## Point defects in crystals that contain silicon, maximum shift of a host atom and outward shift of the neighbours

Below are 10 point defects in crystals that contain silicon with their maximum shift of a host atom and outward shift of the neighbours. I computed every value in UPET at the PET-OMAD-S level.

```
crystal     crystal structure                                                                                defect  max. shift of a host atom (Å)  mean outward shift of neighbours (Å)
Si3Ge2SnC2               P3m1                                     Si-on-Ge antisite (3-fold site), cell of 32 atoms                           0.03                                   0.0
WSiC2                    P3m1  C vacancy (next to 4 Si), −0.5% biaxial strain in the (0001) plane, cell of 31 atoms                           0.66                                   0.2
Si7C                    P-4m2                                                    Si-on-C antisite, cell of 32 atoms                           0.30                                   0.3
ZrHfTa2Si4               Pmm2                                                   Ta-on-Zr antisite, cell of 32 atoms                           0.07                                   0.0
Mo3Si                   Pm-3n                                                   Mo-on-Si antisite, cell of 32 atoms                           0.03                                   0.0
Si5C                     Imm2                                            Si vacancy (next to 1 C), cell of 29 atoms                           0.57                                   0.2
ZrCuSiP                P4/nmm                                                          Zr vacancy, cell of 31 atoms                           0.07                                   0.0
Si2Ge3Sn                 P3m1                                    Si-on-Ge antisite (next to 4 Ge), cell of 24 atoms                           0.04                                   0.0
W3MoSi8                  Cmmm                                             W vacancy (site 2 of 2), cell of 35 atoms                           0.05                                   0.0
Si3As4                  P-43m                                                   As-on-Si antisite, cell of 28 atoms                           0.12                                   0.1
```

The mean maximum shift of a host atom comes to 0.39 Å over the 4 crystals that contain carbon, and to 0.06 Å over all others. Most crystals with a larger maximum shift of a host atom also come out with a larger outward shift of the neighbours. Compare the C vacancy in WSiC2 with the Si-on-C antisite in Si7C. With 0.66 Å against 0.30 Å, the C vacancy in WSiC2 has a larger maximum shift of a host atom, yet its outward shift of the neighbours of 0.2 Å is smaller than the 0.3 Å of the Si-on-C antisite in Si7C.